The table that follows gathers 13 crystals of four elements together with their volume per atom, density and bulk modulus. The values are not measured but calculated, with PBEsol as implemented in the unnamed plane-wave code. I have included the mean atomic mass for reference. It is taken from the formula, not computed.

```
crystal,mean atomic mass (u),volume per atom (Å³),density (g/cm³),bulk modulus (GPa)
Ga3InSb2As2 (Cm),89.7,26.91,5.53,56
Al3InSbAs3 (Cm),67.8,25.56,4.40,62
La4Sn3PbO4 (I4mm),98.6,22.88,7.15,65
GaCuHg2S4 (I-4),82.8,21.51,6.40,72
Cu2GeTeS2 (Imm2),65.2,20.35,5.32,75
Al2Ga4As3P3 (Pm),54.2,21.43,4.20,78
Si6Ge3Sn2C (P1),53.0,20.52,4.29,82
Mg2ZnCdO4 (P-4m2),36.3,12.80,4.71,121
ZrTiSi2Ge2 (F222),56.8,15.84,5.95,134
MgZnCuO3 (P3m1),33.5,11.59,4.81,137
YSc4InN6 (Cm),39.0,11.93,5.42,196
HfPtRuSi2 (I-4m2),106.2,15.22,11.58,214
FeCoRuGe (P3m1),72.1,12.21,9.80,223
```

- By and large, mean atomic mass and density move in the same direction in this table.
- I note an exception in Al3InSbAs3 and YSc4InN6. Although Al3InSbAs3 has a higher mean atomic mass (67.8 u) than YSc4InN6 (39.0 u), its density of 4.40 g/cm³ is lower than the 5.42 g/cm³ found for YSc4InN6.
- Although its atoms are heavier, Al3InSbAs3 is the less dense of the two because they take up more room, with a volume per atom of 25.56 Å³ against 11.93 Å³ for YSc4InN6.
- No crystal in the table exceeds HfPtRuSi2 in density (11.58 g/cm³), and none falls below Al2Ga4As3P3 (4.20 g/cm³).